## Elastic constant C33, elastic constant C13 and minimum optical phonon frequency of crystals that contain copper

The table lists the elastic constant C33, elastic constant C13 and minimum optical phonon frequency of 11 crystals that contain copper, calculated with EAM in LAMMPS.

```
crystal,structure,C33 (GPa),C13 (GPa),min. optical phonon at Γ (cm⁻¹)
CoNi6Cu,P4/mmm,234,143,150.34
CoCu2Pt,P4mm,179,134,100.54
FeCu,P4/mmm,146,111,169.38
NiCu2Ag,P4/mmm,122,109,116.04
Ta2Al5Cu,P4/mmm,124,96,62.01
CoCuAg2,P-6m2,191,89,56.47
CuAg,WC type,176,80,91.72
Al3Cu4Ag3,P3m1,159,78,26.00
Fe8Ni3Cu,P-3m1,259,68,26.81
AlCu2Ag,R-3m,126,64,49.83
Al3NiCuPt,P3m1,182,60,52.69
```

A higher minimum optical phonon frequency mostly goes with a higher elastic constant C13 in this table. Al3NiCuPt goes against this tendency. Its minimum optical phonon frequency is higher than that of Al3Cu4Ag3 (52.69 cm⁻¹ against 26.00 cm⁻¹), yet its elastic constant C13, 60 GPa, is lower than the 78 GPa of Al3Cu4Ag3. Of all the crystals listed, FeCu has the highest minimum optical phonon frequency (169.38 cm⁻¹) and Al3Cu4Ag3 the lowest (26.00 cm⁻¹).